For 16 crystals of three elements, we calculated the mean nearest-neighbour distance and density with Stillinger-Weber, using LAMMPS 22 Jul 2025. The results are given below. The mean atomic mass is not a calculated result but follows directly from the chemical formula.

| crystal | mean atomic mass (u) | mean nearest-neighbour distance (Å) | density (g/cm³) |
|---|---|---|---|
| Cd3Te2Se (C222) | 111.90 | 2.804 | 6.1 |
| HgCdTe2 (Pmn2_1) | 142.05 | 2.799 | 7.0 |
| CdHg3Te4 (Cm) | 153.07 | 2.798 | 7.5 |
| Cd4Te3Se (I-42m) | 113.93 | 2.704 | 5.9 |
| Zn3CdTe4 (P3m1) | 102.37 | 2.656 | 5.7 |
| Cd6TeSe5 (P3m1) | 99.74 | 2.630 | 5.8 |
| Cd4HgSe5 (P3m1) | 104.51 | 2.621 | 6.2 |
| Hg4TeS3 (P-43m) | 128.27 | 2.579 | 7.9 |
| Cd3Se2S (P3m1) | 87.87 | 2.570 | 5.5 |
| Zn2TeSe (Pmn2_1) | 84.33 | 2.509 | 5.5 |
| ZnCd5S6 (P3m1) | 68.32 | 2.473 | 4.8 |
| Zn2TeS (P3m1) | 72.60 | 2.440 | 5.0 |
| Zn4TeS3 (P-43m) | 60.66 | 2.410 | 4.6 |
| CdZnS2 (Ima2) | 60.48 | 2.390 | 4.5 |
| Zn2SeS (I-42d) | 60.45 | 2.387 | 4.7 |
| Zn2SeS (F-43m) | 60.45 | 2.387 | 4.7 |

The mean nearest-neighbour distance of Hg4TeS3 (2.579 Å) is close to that of Cd3Se2S (2.570 Å), whereas their mean atomic mass differs clearly, 128.27 u compared with 87.87 u. A larger mean nearest-neighbour distance is, in most cases, accompanied by a higher mean atomic mass. The trend does not hold for Zn3CdTe4 and Hg4TeS3. Although the mean nearest-neighbour distance of Zn3CdTe4 is larger (2.656 Å compared with 2.579 Å), its mean atomic mass is lower, at 102.37 u against 128.27 u.